Results for crystals that contain silver: maximum zone-centre phonon frequency without LO shift, mean nearest-neighbour distance, formation energy and density

The table lists maximum zone-centre phonon frequency without LO shift, mean nearest-neighbour distance, formation energy and density for 13 crystals that contain silver. All values were calculated with PET-OMat-S in UPET.

| crystal | max. phonon at Γ, no LO shift (cm⁻¹) | mean nearest-neighbour distance (Å) | formation energy (eV/atom) | density (g/cm³) |
|---|---|---|---|---|
| NiAgAu2 (F-43m) | 161.32 | 2.76 | 0.11 | 14.4 |
| Ni5Ag2 (C2/m) | 258.53 | 2.49 | 0.19 | 9.5 |
| Ni2CuAg3Sn2 (Amm2) | 191.53 | 2.74 | 0.06 | 9.4 |
| CuAg2Sn (Pmmn) | 154.70 | 2.87 | 0.04 | 9.2 |
| TbGaAg2 (Heusler) | 132.80 | 2.96 | -0.32 | 9.2 |
| Co2Cu4Ag (C2/m) | 250.48 | 2.47 | 0.18 | 9.1 |
| La2Ag17 (R-3m) | 198.25 | 2.88 | -0.11 | 9.1 |
| Cd2AgAuAs2 (R3m) | 139.12 | 2.79 | 0.05 | 8.4 |
| Sr2AgAuAs2 (P-6m2) | 169.63 | 2.88 | -0.86 | 6.8 |
| AgInTe2 (P-42_1m) | 133.11 | 2.90 | -0.16 | 6.6 |
| Al3Ni2Ag (P2/m) | 335.06 | 2.49 | -0.35 | 6.2 |
| Al5Ag3 (Amm2) | 300.41 | 2.73 | -0.04 | 5.6 |
| Na6LiAgS4 (C2/m) | 500.17 | 2.57 | -0.99 | 2.2 |

Where the density is higher, the formation energy is mostly higher as well. This does not hold for TbGaAg2 and Cd2AgAuAs2. TbGaAg2 has the higher density of the two, 9.2 g/cm³ against 8.4 g/cm³. Its formation energy of -0.32 eV/atom is lower than the 0.05 eV/atom of Cd2AgAuAs2.